For 17 crystals of space group P4/mmm, we worked out the minimum optical phonon frequency, elastic constant C33 and elastic constant C13. The method was MACE-MPA-0, and the program was MACE 0.3.16. The table shows the values. The mean atomic mass is fixed by the formula. The calculations do not change it.

| crystal | min. optical phonon at Γ (cm⁻¹) | C33 (GPa) | C13 (GPa) | mean atomic mass (u) |
|---|---|---|---|---|
| Y3Zn2Au | 56 | 95.0 | 47 | 99.1 |
| LiInSe | -41 | 95.7 | 2 | 66.9 |
| Li2PbAsN | -58 | 96.2 | 26 | 62.0 |
| Sc2CoSn | 86 | 117.4 | 64 | 66.9 |
| Al5Ni | 72 | 132.9 | 77 | 32.3 |
| Au6PdPt | 58 | 176.1 | 136 | 185.4 |
| Fe6CoPd5 | 81 | 231.6 | 144 | 77.2 |
| NbAl5Ni4 | 86 | 241.8 | 148 | 46.3 |
| Zr2AuBiO6 | -161 | 280.8 | 131 | 68.4 |
| Ba4Zr5PbO15 | -93 | 286.0 | 85 | 58.1 |
| YAlN2 | -346 | 287.6 | 102 | 36.0 |
| FeNi | 168 | 308.0 | 131 | 57.3 |
| Nb3W | 107 | 317.2 | 136 | 115.6 |
| Al2PtIr | 46 | 330.9 | 203 | 110.3 |
| Ta5Nb2Ru7 | 20 | 343.1 | 153 | 128.4 |
| K3Ta2NbO9 | -174 | 363.5 | 73 | 47.7 |
| VMoC2 | 78 | 670.6 | 188 | 42.7 |

Of all the crystals, Al2PtIr has the highest elastic constant C13 (203 GPa). LiInSe has the lowest elastic constant C13 (2 GPa). The elastic constant C13 and the elastic constant C33 tend to rise together. A crystal with a higher elastic constant C13 usually has a higher elastic constant C33 too. The trend does not hold for Fe6CoPd5 and K3Ta2NbO9. Fe6CoPd5 has an elastic constant C13 of 144 GPa and K3Ta2NbO9 one of 73 GPa. Still, the elastic constant C33 of Fe6CoPd5 is lower: 231.6 GPa against 363.5 GPa. The same happens with Au6PdPt and Ba4Zr5PbO15. Au6PdPt has a higher elastic constant C13 than Ba4Zr5PbO15, 136 GPa compared with 85 GPa. Its elastic constant C33 is lower, though: 176.1 GPa compared with 286.0 GPa. A negative value in this table marks an imaginary phonon frequency. If one appears, the structure is not stable in this form.